### Crystals that contain sodium and their calculated formation energy, mean nearest-neighbour distance and band gap

Listed below are the calculated formation energy, mean nearest-neighbour distance and band gap of 10 crystals that contain sodium. The calculations were done with r2SCAN in VASP.

```
crystal      structure  formation energy (eV/atom)  mean nearest-neighbour distance (Å)  band gap (eV)
CsNa2ScF6         I4/m                      −3.340                                 2.20           5.76
NaNbO3             R-3                      −2.796                                 1.98           4.56
Cs5Rb6NaO12       Pmm2                      −1.142                                 2.17           1.71
Na2CdSn       P6_3/mmc                      −0.280                                 3.11           0.00
NaAu4Sb2          R-3m                      −0.140                                 2.82           0.00
NaAgAs        P6_3/mmc                      −0.211                                 2.82           0.00
NaSr2SiBr         P4mm                      −0.802                                 2.99           0.00
Na2Pb7           P-3m1                      −0.064                                 3.34           0.00
NaBiS2          P4/mmm                      −0.791                                 2.77           0.00
NaPb5          P-42_1m                      −0.049                                 3.09           0.00
```

The formation energy ranges from −3.340 eV/atom for CsNa2ScF6 to −0.049 eV/atom for NaPb5. In most cases, a higher formation energy goes together with a smaller band gap.